### The minimum direct gap and electron affinity of films with (0001) faces compared

Here we look at 9 films with (0001) faces. Their minimum direct gap and electron affinity, given in the table, come from calculations with HSE06@PBE carried out in GPAW. We start from structures that had already been relaxed with r2SCAN.

| crystal | crystal structure | film | minimum direct gap (eV) | electron affinity (eV) |
|---|---|---|---|---|
| LuOF(0001) | R-3m | 12.4 Å | 6.55 | 1.715 |
| SnO2(0001) | P3_221 | 12.5 Å | 3.23 | 5.433 |
| BeF2(0001) | P3_121 | 8.7 Å | 9.46 | 2.104 |
| Si3N4(0001) | P6_3/m | 7.3 Å | 3.36 | 3.275 |
| GeO2(0001) | P3_221 | 9.5 Å | 5.54 | 4.064 |
| LaCl3(0001) | P6_3/m | 4.4 Å | 7.26 | 2.021 |
| Na3Sb(0001) | P6_3/mmc | 19.1 Å | 1.05 | 2.074 |
| C(0001) | P6_3/mmc | 6.2 Å, H-capped | 3.36 | 0.734 |
| SiO2(0001) | P3_221 | 7.3 Å | 5.68 | 4.169 |

No clear connection between the minimum direct gap and the electron affinity can be read from these values.